Crystals of space group Imm2 that contain arsenic: calculated minimum direct gap, density, Young's modulus and bulk modulus

Here are the minimum direct gap, density, Young's modulus and bulk modulus I calculated for 10 crystals of space group Imm2 that contain arsenic, using r2SCAN as implemented in the unnamed code.

```
crystal     minimum direct gap (eV)  density (g/cm³)  Young's modulus (GPa)  bulk modulus (GPa)
In3As2P                         0.4              5.3                     79               61.04
Al2InAs3                        1.6              4.4                     99               69.50
Ga5AsP3N                        0.9              4.7                    149               95.97
Al5AsP3N                        1.6              2.9                    141               99.28
In5AsP3N                        0.2              5.3                     90               74.65
Ga3AsP2                         1.8              4.6                    134               82.45
Al3As2P                         2.0              3.3                    118               80.58
Al3AsP2                         1.9              2.8                    124               85.49
Sr2Ca2As2O                      1.6              4.0                     88               53.38
In3AsP2                         0.7              5.0                     83               64.63
```

The density tends to move opposite to the minimum direct gap, in the sense that crystals whose minimum direct gap is larger mostly have a lower density. Ga3AsP2 and Al5AsP3N go against the trend. With a minimum direct gap of 1.8 eV, Ga3AsP2 lies above Al5AsP3N at 1.6 eV, while its density is higher, at 4.6 g/cm³ against 2.9 g/cm³. If you separate out the 4 crystals that contain indium, their mean minimum direct gap is 0.7 eV, against 1.6 eV for the remaining ones.